This table collects 8 crystals of space group Pm-3n. Their densities of states near the Fermi level were calculated with VASP at the SCAN level. Before these calculations, the crystal structures had been relaxed with r2SCAN. No calculation was needed for the mean atomic mass, because it is set by the formula of each crystal.

```
crystal  mean atomic mass (u)  DOS within 0.2 eV of the Fermi level (states/eV per atom)
Nb3In                      98                                                       1.44
Nb3Ga                      87                                                       1.38
Nb3Ge                      88                                                       1.32
Nb3Si                      77                                                       1.26
Nb3Pt                     118                                                       1.17
V3Cu                       54                                                       1.14
Cr3Si                      46                                                       0.65
V3Co                       53                                                       0.63
```

Crystals with a higher density of states near the Fermi level tend to have a higher mean atomic mass as well, though not in every case. An example that goes the other way: the density of states near the Fermi level of Nb3Ga (1.38 states/eV per atom) is higher than that of Nb3Pt (1.17 states/eV per atom), and still Nb3Ga has a lower mean atomic mass, 87 u compared with 118 u. Averaged over the 5 crystals that contain niobium, the density of states near the Fermi level is 1.31 states/eV per atom. For the remaining crystals it is 0.81 states/eV per atom.